# Calculated values for point defects in crystals that contain niobium, outward shift of the neighbours, maximum shift of a host atom and density of states near the Fermi level

For 10 point defects in crystals that contain niobium we calculated the outward shift of the neighbours, maximum shift of a host atom and density of states near the Fermi level with PBEsol, using Quantum ESPRESSO. The results are collected in the table below.

| crystal | crystal structure | defect | mean outward shift of neighbours (Å) | max. shift of a host atom (Å) | DOS within 0.4 eV of the Fermi level (states/eV per atom) |
|---|---|---|---|---|---|
| TiTaNb2N4 | P3m1 | N vacancy (next to 3 Nb and 3 Ta), cell of 31 atoms | 0.015 | 0.017 | 0.37 |
| Ta2NbIr | Heusler | Ir-on-Nb antisite, cell of 32 atoms | -0.004 | 0.019 | 0.67 |
| HfNbCN | R3m | N-on-C antisite, cell of 28 atoms | 0.019 | 0.031 | 0.32 |
| YNbMo4 | F-43m | Nb-on-Y antisite, cell of 24 atoms | -0.029 | 0.032 | 0.72 |
| TaNbCN | R3m | N vacancy, cell of 27 atoms | -0.004 | 0.059 | 0.32 |
| NbVC | P3m1 | V vacancy, cell of 26 atoms | 0.060 | 0.071 | 0.67 |
| BaSrNb2O6 | P4/mmm | O vacancy (site 2 of 3), cell of 29 atoms | -0.048 | 0.089 | 0.28 |
| NbGe2 | P6_222 | Nb-on-Ge antisite, cell of 27 atoms | 0.015 | 0.102 | 0.39 |
| TaNbC2 | P-6m2 | Ta vacancy, cell of 31 atoms | 0.059 | 0.114 | 0.35 |
| TiNbCN | P4/mmm | N vacancy, cell of 31 atoms | 0.121 | 0.134 | 0.38 |

Of the crystals listed, the Nb-on-Y antisite in YNbMo4 has the highest density of states near the Fermi level (0.72 states/eV per atom) and the O vacancy in BaSrNb2O6 has the lowest density of states near the Fermi level (0.28 states/eV per atom). In this table, density of states near the Fermi level and maximum shift of a host atom show no clear relation to each other. The mean density of states near the Fermi level is 0.35 states/eV per atom among the 4 crystals that contain nitrogen and 0.51 states/eV per atom among those that do not.